## Calculated band gaps of crystals with the rock-salt structure

The values in the table were not taken from experiment but calculated with G0W0@PBEsol in VASP: they gave the band gaps of 15 crystals with the rock-salt structure. The structures used here had first been relaxed with a different method, r2SCAN. We obtained the mean atomic mass from the formula of each crystal, not from the calculations.

```json
[
  {"crystal": "LiI", "mean atomic mass (u)": 66.9, "band gap (eV)": 5.9},
  {"crystal": "PbTe", "mean atomic mass (u)": 167.4, "band gap (eV)": 1.1},
  {"crystal": "MgO", "mean atomic mass (u)": 20.2, "band gap (eV)": 7.4},
  {"crystal": "NaH", "mean atomic mass (u)": 12.0, "band gap (eV)": 6.0},
  {"crystal": "TaC", "mean atomic mass (u)": 96.5, "band gap (eV)": 0.0},
  {"crystal": "BaSe", "mean atomic mass (u)": 108.2, "band gap (eV)": 3.2},
  {"crystal": "YN", "mean atomic mass (u)": 51.5, "band gap (eV)": 0.7},
  {"crystal": "SrSe", "mean atomic mass (u)": 83.3, "band gap (eV)": 3.5},
  {"crystal": "SrS", "mean atomic mass (u)": 59.8, "band gap (eV)": 4.0},
  {"crystal": "NaCl", "mean atomic mass (u)": 29.2, "band gap (eV)": 8.0},
  {"crystal": "LiBr", "mean atomic mass (u)": 43.4, "band gap (eV)": 7.2},
  {"crystal": "SrO", "mean atomic mass (u)": 51.8, "band gap (eV)": 5.0},
  {"crystal": "BaS", "mean atomic mass (u)": 84.7, "band gap (eV)": 3.5},
  {"crystal": "LiCl", "mean atomic mass (u)": 21.2, "band gap (eV)": 8.9},
  {"crystal": "BaTe", "mean atomic mass (u)": 132.5, "band gap (eV)": 2.6}
]
```

Crystals with a larger band gap mostly had a lower mean atomic mass, though the tendency was not strict. One exception was BaS. Its band gap of 3.5 eV was larger than the 0.7 eV of YN, but its mean atomic mass of 84.7 u was higher than the 51.5 u of YN. In this set, the band gap ranged from 0.0 eV for TaC to 8.9 eV for LiCl.